**Distance to the site's neighbours and maximum atomic spin moment of point defects in crystals that contain silicon**

Calculated distance to the site's neighbours and maximum atomic spin moment of 10 point defects in crystals that contain silicon (HSE06, the unnamed code).

| crystal | crystal structure | defect | mean distance to neighbours (Å) | max. spin moment of an atom (μB) |
|---|---|---|---|---|
| WSi2 | I4/mmm | Mn-doped, cell of 27 atoms | 2.645 | 4.06 |
| BaSi2 | Pnma | F-doped, cell of 24 atoms | 2.574 | 0.18 |
| Si3N4 | P31c | Mn-doped, cell of 56 atoms | 1.848 | 2.63 |
| In2Si2O7 | C2/m | Ge-doped, cell of 33 atoms | 2.113 | 0.28 |
| SiC | P6_3mc | 4.17% Mo | 2.018 | 1.11 |
| Bi2SiO5 | Cmc2_1 | Ti-doped, cell of 32 atoms | 2.206 | 0.75 |
| MgSiN2 | Pna2_1 | 12.5% Sb | 2.397 | 0.21 |
| SiO2 | P4_12_12 | 12.5% Nb | 1.899 | 0.45 |
| SiS2 | I-42d | In-doped, cell of 48 atoms | 2.450 | 0.09 |
| CdSiSnO5 | C2/c | Ga-doped, cell of 32 atoms | 1.829 | 0.42 |

The distance to the site's neighbours ranges from 1.829 Å for Ga-doped CdSiSnO5 to 2.645 Å for Mn-doped WSi2. The distance to the site's neighbours does not follow the maximum atomic spin moment in any clear way here. The mean distance to the site's neighbours is 2.012 Å among the 4 crystals that contain oxygen and 2.322 Å among the others.